Point defects in crystals that contain selenium: outward shift of the neighbours, defect formation energy and maximum shift of a host atom

The following table covers 7 point defects in crystals that contain selenium. The outward shift of the neighbours, defect formation energy and maximum shift of a host atom given there were calculated in VASP with PBEsol.

| crystal | crystal structure | defect | mean outward shift of neighbours (Å) | defect formation energy (eV) | max. shift of a host atom (Å) |
|---|---|---|---|---|---|
| Cd2HgSe3 | P3m1 | Cd-on-Hg antisite, cell of 24 atoms | 0.0 | -0.716 | 0.016 |
| MnSe2 | Pa-3 | Mn vacancy, cell of 23 atoms | 0.1 | 1.144 | 0.069 |
| ZnHgTeSe | R3m | Te-on-Se antisite, cell of 28 atoms | 0.1 | 0.346 | 0.165 |
| CdSe | zinc blende | Cd-on-Se antisite, cell of 32 atoms | 0.2 | 2.538 | 0.174 |
| CdHgSeS | R3m | Cd vacancy, cell of 27 atoms | -0.3 | 3.160 | 0.296 |
| ZnTl2GeSe4 | I-42m | Zn vacancy, cell of 31 atoms | 0.2 | 2.579 | 0.427 |
| Cd3SeS2 | P3m1 | S vacancy (site 1 of 4), cell of 35 atoms | -0.4 | 2.735 | 0.817 |

Of the crystals in the table, the S vacancy in Cd3SeS2 has the largest maximum shift of a host atom, at 0.817 Å, and the Cd-on-Hg antisite in Cd2HgSe3 has the smallest maximum shift of a host atom, at 0.016 Å. There is a general tendency for the defect formation energy to be higher where the maximum shift of a host atom is larger. For the Te-on-Se antisite in ZnHgTeSe and the Mn vacancy in MnSe2 the tendency is reversed. The maximum shift of a host atom is 0.165 Å for the Te-on-Se antisite in ZnHgTeSe and 0.069 Å for the Mn vacancy in MnSe2, while the defect formation energy is 0.346 eV and 1.144 eV, so that the defect formation energy of the Te-on-Se antisite in ZnHgTeSe is lower despite its larger maximum shift of a host atom.